The following 12 films that contain vanadium were calculated with PBE. The program was GPAW. The table shows their mean nearest-neighbour distance and surface energy.

\begin{tabular}{lrrrr}
\hline
crystal & crystal structure & film & mean nearest-neighbour distance (Å) & surface energy (J/m²) \\
\hline
TaVN(100) & P4/nmm & 6.1 Å & 2.059 & 2.98 \\
V4GaS8(001) & F-43m & 4.9 Å & 2.301 & 0.29 \\
VMnBi2(11-20) & P-3m1 & 8.4 Å & 2.781 & 0.74 \\
HfVGe(001) & I4/mmm & 21.6 Å & 2.655 & 1.88 \\
NbVC2(10-10) & R-3m & 3.6 Å & 2.036 & 2.58 \\
NbVAs4(010) & Cm & 8.4 Å & 2.529 & 1.47 \\
TaVP2(100) & Imm2 & 4.9 Å & 2.381 & 2.69 \\
NbVP2(010) & Imm2 & 9.9 Å & 2.421 & 2.61 \\
VO2(010) & Pnma & 7.7 Å & 1.768 & 0.43 \\
CaV2As2(11-20) & P-3m1 & 3.9 Å & 2.465 & 1.15 \\
Ta2VC3(001) & Immm & 14.0 Å & 2.143 & 3.46 \\
VPt2(010) & Immm & 9.5 Å & 2.660 & 2.65 \\
\hline
\end{tabular}

Here the mean nearest-neighbour distance does not follow the surface energy in any clear way. At the top of the range lies VMnBi2(11-20), with a mean nearest-neighbour distance of 2.781 Å. At the bottom lies VO2(010), with 1.768 Å.